Computed effective hole mass and band gap for a set of crystals that contain molybdenum

The table lists 8 crystals that contain molybdenum with their effective hole mass and band gap, calculated with optB88-vdW in CP2K 2026.2. Prior to these calculations, all structures had been relaxed with PBE+D3(BJ). The column of mean atomic mass was obtained from the formula alone.

| crystal | hole mass (mₑ) | band gap (eV) | mean atomic mass (u) |
|---|---|---|---|
| W2Mo2Se7S (P3m1) | 1.043 | 0.53 | 95.4 |
| W3MoS8 (Imm2) | 0.648 | 0.84 | 75.3 |
| WMo3S8 (P-6m2) | 0.724 | 0.78 | 60.7 |
| WMo3Se8 (Imm2) | 0.865 | 0.77 | 92.0 |
| WMo3S8 (Pmm2) | 0.684 | 0.79 | 60.7 |
| WMo2Se3S3 (Cm) | 0.745 | 0.73 | 78.8 |
| WMoSe4 (Pmmn) | 0.895 | 0.80 | 99.3 |
| Mo4Se7S (P3m1) | 1.077 | 0.58 | 80.7 |

As a rule, the effective hole mass falls as the band gap rises in this table. WMoSe4 and WMo3S8 (P-6m2) run against this. WMoSe4 has the larger band gap (0.80 eV against 0.78 eV), but its effective hole mass, 0.895 mₑ, is larger than the 0.724 mₑ of WMo3S8 (P-6m2). The 5 crystals that contain selenium have a mean band gap of 0.68 eV, the others one of 0.80 eV. WMo3S8 (Pmm2) and WMoSe4 have nearly the same band gap (0.79 eV and 0.80 eV) but clearly different effective hole masses (0.684 mₑ and 0.895 mₑ). The band gap ranges from 0.53 eV for W2Mo2Se7S to 0.84 eV for W3MoS8.